Calculated density of states near the Fermi level, distance to the site's neighbours, change in volume per atom and substitution energy for tin-doped crystals

All values in the following table come from r2SCAN calculations in VASP 6.6.1 and give the density of states near the Fermi level, distance to the site's neighbours, change in volume per atom and substitution energy of 14 tin-doped crystals.

| crystal | crystal structure | defect | DOS within 0.4 eV of the Fermi level (states/eV per atom) | mean distance to neighbours (Å) | change in volume (%) | substitution energy (eV) |
|---|---|---|---|---|---|---|
| Zr2Hf2CN3 | R-3m | Sn-doped, cell of 32 atoms | 0.269 | 2.411 | 1.8 | 6.633 |
| Si2GeC | P3m1 | Sn-doped, cell of 36 atoms | 0.199 | 2.437 | 1.5 | 1.695 |
| PdAs2 | Pa-3 | Sn-doped, cell of 24 atoms | 0.280 | 2.609 | 1.8 | 0.592 |
| TiS | NiAs type | Sn-doped, cell of 36 atoms | 0.662 | 2.652 | 3.7 | 4.974 |
| Al5Co2 | P6_3/mmc | Sn-doped, cell of 28 atoms | 0.276 | 2.652 | 2.6 | 2.176 |
| WMoSi3Ge | P4mm | Sn-doped, cell of 24 atoms | 0.136 | 2.746 | 2.9 | 1.906 |
| KTiPBr2 | P-6m2 | Sn-doped, cell of 35 atoms | 0.163 | 2.840 | 2.5 | 0.689 |
| TiAl6Mo | C2/m | Sn-doped, cell of 24 atoms | 0.296 | 2.862 | 2.1 | 1.349 |
| PdSi | P2_13 | Sn-doped, cell of 32 atoms | 0.355 | 2.905 | 2.3 | 0.236 |
| GaAg2 | P-62m | Sn-doped, cell of 27 atoms | 0.309 | 2.923 | 2.2 | 0.467 |
| GaInTe2 | R-3m | Sn-doped, cell of 28 atoms | 0.409 | 3.093 | 2.0 | 0.073 |
| Zr5Pb3 | P6_3/mcm | Sn-doped, cell of 32 atoms | 0.638 | 3.111 | −0.3 | −0.684 |
| La3Al11 | Immm | Sn-doped, cell of 28 atoms | 0.369 | 3.162 | 1.5 | 0.138 |
| Mg16ScAl12 | I-43m | Sn-doped, cell of 29 atoms | 0.377 | 3.276 | 0.9 | 0.303 |

- The distance to the site's neighbours and the substitution energy broadly move in opposite directions here, with a larger distance to the site's neighbours typically paired with a lower substitution energy.
- The tendency does not hold for Sn-doped WMoSi3Ge and Sn-doped PdAs2. Although the distance to the site's neighbours of Sn-doped WMoSi3Ge is larger (2.746 Å against 2.609 Å), its substitution energy is higher than that of Sn-doped PdAs2 (1.906 eV against 0.592 eV).
- Although the distance to the site's neighbours of Sn-doped Zr2Hf2CN3 (2.411 Å) is almost equal to that of Sn-doped Si2GeC (2.437 Å), the two crystals differ markedly in substitution energy: 6.633 eV against 1.695 eV.
- Of all the crystals in the table, Sn-doped Mg16ScAl12 has the largest distance to the site's neighbours at 3.276 Å, while Sn-doped Zr2Hf2CN3 has the smallest at 2.411 Å.